For 10 crystals that contain silver we computed the mean nearest-neighbour distance and density at the PET-OMat-S level in UPET. The results are given in the following table. Unlike the other columns, the mean atomic mass is simply worked out from the formula.

```
crystal,structure,mean atomic mass (u),mean nearest-neighbour distance (Å),density (g/cm³)
Al3Co2Ag2,Cm,59.22,2.4854,6.7
TaAg2SbO6,R-3,61.44,2.0888,8.3
CoAgSiGe,Pmc2_1,66.88,2.3835,7.3
Al5Ag2IrRu,Pmm2,71.55,2.5436,6.4
CsAgCl2,P-3m1,77.92,3.0206,4.2
InCd2AgSe4,I-42m,95.42,2.6569,5.4
Rb2AgBiBr6,Fm-3m,96.72,3.0777,4.3
AgPd2Ru,Heusler,105.44,2.7462,11.0
Ag2Pt3Ru5,Cmmm,130.63,2.7087,14.4
AgAu3Sn4,P2/m,146.70,2.8447,10.2
```

For the mean nearest-neighbour distance, the range runs from 2.0888 Å for TaAg2SbO6 up to 3.0777 Å for Rb2AgBiBr6. There is a tendency for a larger mean nearest-neighbour distance to come with a higher mean atomic mass, with some exceptions. One exception is CsAgCl2 compared with Ag2Pt3Ru5: CsAgCl2 has the larger mean nearest-neighbour distance of the two (3.0206 Å against 2.7087 Å), yet its mean atomic mass is lower (77.92 u against 130.63 u). A further exception shows up for Rb2AgBiBr6 and AgAu3Sn4. With 3.0777 Å against 2.8447 Å, Rb2AgBiBr6 has the larger mean nearest-neighbour distance of the two, while its mean atomic mass (96.72 u) is lower than that of AgAu3Sn4 (146.70 u).